**Elastic constant C33 and transverse speed of sound of crystals of space group R-3**

This table holds elastic constant C33 and transverse speed of sound for 9 crystals of space group R-3, each obtained from PBE calculations run in GPAW.

| crystal | C33 (GPa) | transverse speed of sound (km/s) |
|---|---|---|
| RbAsF6 | 24.78 | 1.29 |
| CdSnS3 | 79.97 | 1.54 |
| MgTiSe3 | 93.70 | 2.41 |
| La2TiPbO6 | 137.77 | 2.47 |
| AlInS3 | 135.27 | 2.89 |
| BePdF6 | 142.93 | 3.11 |
| Sc2AlBiO6 | 211.42 | 3.57 |
| Si | 136.54 | 4.98 |
| ScAlO3 | 314.68 | 5.01 |

Of all entries, ScAlO3 reaches the highest transverse speed of sound (5.01 km/s), while RbAsF6 has the lowest (1.29 km/s). Where the transverse speed of sound is higher, the elastic constant C33 is usually higher too.

Compare Si with BePdF6: transverse speed of sound 4.98 km/s and 3.11 km/s, elastic constant C33 136.54 GPa and 142.93 GPa. Here the higher transverse speed of sound comes with the lower elastic constant C33. Similar transverse speed of sound does not mean similar elastic constant C33: Si and ScAlO3 have 4.98 km/s and 5.01 km/s, yet 136.54 GPa and 314.68 GPa. 3 entries contain aluminium. Their transverse speed of sound averages 3.82 km/s, compared with 2.63 km/s for the others.